### Calculated density, formation energy and lattice parameter c of crystals of space group P-62m that contain lead

Below are calculated values of density, formation energy and lattice parameter c for 6 crystals of space group P-62m that contain lead. All calculations used r2SCAN in VASP 6.6.1.

| crystal | density (g/cm³) | formation energy (eV/atom) | c (Å) |
|---|---|---|---|
| V10Si3Pb3 | 8.12 | 0.062 | 5.132 |
| ThFePb | 11.73 | -0.029 | 4.103 |
| ThCoPb | 12.57 | -0.250 | 4.050 |
| Ti3Co3Si2Pb | 7.51 | -0.424 | 3.916 |
| CaCdPb | 7.16 | -0.510 | 4.750 |
| ThPtPb | 14.26 | -0.863 | 4.367 |

Sorting by lattice parameter c gives no clear ordering of the density. Of all entries, V10Si3Pb3 has the largest lattice parameter c (5.132 Å). The smallest belongs to Ti3Co3Si2Pb (3.916 Å).